The table below gives formation energy, band gap on the k-point mesh, maximum atomic spin moment and volume per atom for 11 crystals of space group C2/m, calculated with PBE+U using VASP. Zero stands for any gap under 0.1 eV.

| crystal | formation energy (eV/atom) | gap on the k-point mesh (eV) | max. spin moment of an atom (μB) | volume per atom (Å³) |
|---|---|---|---|---|
| LiAlNi3O5 | -1.957 | 3.4 | 1.8 | 8.90 |
| NaMn2CoO6 | -1.811 | 1.9 | 3.2 | 12.26 |
| Li5NiF8 | -2.847 | 1.8 | 2.3 | 10.21 |
| Rb2Ca2FeO4 | -2.161 | 1.3 | 3.8 | 18.62 |
| LiTiVO4 | -2.947 | 1.2 | 1.9 | 10.86 |
| RbK2MnO3 | -1.670 | 1.0 | 3.8 | 19.57 |
| V4CdO8 | -2.271 | 0.9 | 1.9 | 13.22 |
| Na2Cr9O19 | -1.941 | 0.0 | 2.6 | 11.32 |
| Cr4Ru2O11 | -1.532 | 0.0 | 2.9 | 10.98 |
| K2Mn6O13 | -1.793 | 0.0 | 3.4 | 12.39 |
| Cd4CoO5 | -1.307 | 0.0 | 2.7 | 12.87 |

LiTiVO4 and Cr4Ru2O11 have nearly the same volume per atom (10.86 Å³ and 10.98 Å³) but clearly different maximum atomic spin moments: 1.9 μB and 2.9 μB. Across the table, a larger volume per atom tends to go with a larger maximum atomic spin moment. V4CdO8 and Cr4Ru2O11 are an example where the tendency fails: the volume per atom of V4CdO8 is larger (13.22 Å³ against 10.98 Å³), and still its maximum atomic spin moment, 1.9 μB, is smaller than the 2.9 μB found for Cr4Ru2O11. The mean maximum atomic spin moment is 2.0 μB among the 3 crystals that contain lithium and 3.0 μB among the others.